In the table, 10 films with (110) faces are listed together with their surface energy and mean nearest-neighbour distance, obtained from PET-OMat-S+D3(BJ) calculations performed in UPET 0.3.1.

| crystal | crystal structure | film | surface energy (J/m²) | mean nearest-neighbour distance (Å) |
|---|---|---|---|---|
| LiPN2(110) | I-42d | 6.4 Å | 2.374 | 1.69 |
| In2Ge2O7(110) | C2/m | 5.3 Å | 1.047 | 1.84 |
| CuInS2(110) | I-42d | 3.9 Å | 0.587 | 2.31 |
| YN(110) | rock salt | 15.6 Å | 2.595 | 2.34 |
| GaAs(110) | zinc blende | 10.2 Å | 0.804 | 2.45 |
| ZrPtSi(110) | half-Heusler | 10.8 Å | 2.394 | 2.55 |
| ZnTe(110) | zinc blende | 8.7 Å | 0.448 | 2.60 |
| GaSb(110) | zinc blende | 4.4 Å | 0.585 | 2.63 |
| KCl(110) | rock salt | 11.0 Å | 0.371 | 3.09 |
| CsCl(110) | rock salt | 7.5 Å | 0.263 | 3.44 |

When the crystals are compared in pairs, the one with the larger mean nearest-neighbour distance usually has the lower surface energy. Compare ZrPtSi(110) and CuInS2(110): the mean nearest-neighbour distance is larger for ZrPtSi(110) (2.55 Å against 2.31 Å), whereas the surface energy of ZrPtSi(110) is higher (2.394 J/m² against 0.587 J/m²). This does not follow the tendency.

The lowest surface energy was calculated for CsCl(110), 0.263 J/m², whereas YN(110) reaches the highest surface energy in the set, 2.595 J/m². The mean nearest-neighbour distance hardly distinguishes CuInS2(110) from YN(110), at 2.31 Å and 2.34 Å, whereas their surface energies differ markedly, 0.587 J/m² against 2.595 J/m².